Crystals of two elements: calculated band gap and effective hole mass

The values in the table below are the band gap and effective hole mass of 6 crystals of two elements, calculated with LDA using Quantum ESPRESSO. The crystal structures themselves had been relaxed beforehand with r2SCAN+D3(BJ). I included the mean atomic mass, though it comes from the formula alone and not from the calculations.

```
crystal  structure  mean atomic mass (u)  band gap (eV)  hole mass (mₑ)
HO        P4_12_12                   8.5          4.110           5.553
HSe       P4_12_12                  40.0          2.195           1.606
ScCl3          R-3                  37.8          3.481           1.380
GeS2      P4_2/nmc                  45.6          0.927           0.972
MoSe2     P6_3/mmc                  84.6          0.795           0.944
SiS2      P4_2/nmc                  30.7          1.387           0.892
```

The band gap ranges from 0.795 eV for MoSe2 up to 4.110 eV for HO. The band gap tends to move opposite to the mean atomic mass, in the sense that crystals whose mean atomic mass is higher mostly have a smaller band gap. An example that does not follow the pattern is HSe, whose mean atomic mass of 40.0 u exceeds the 30.7 u of SiS2, while the band gap of HSe (2.195 eV) is larger than that of SiS2 (1.387 eV).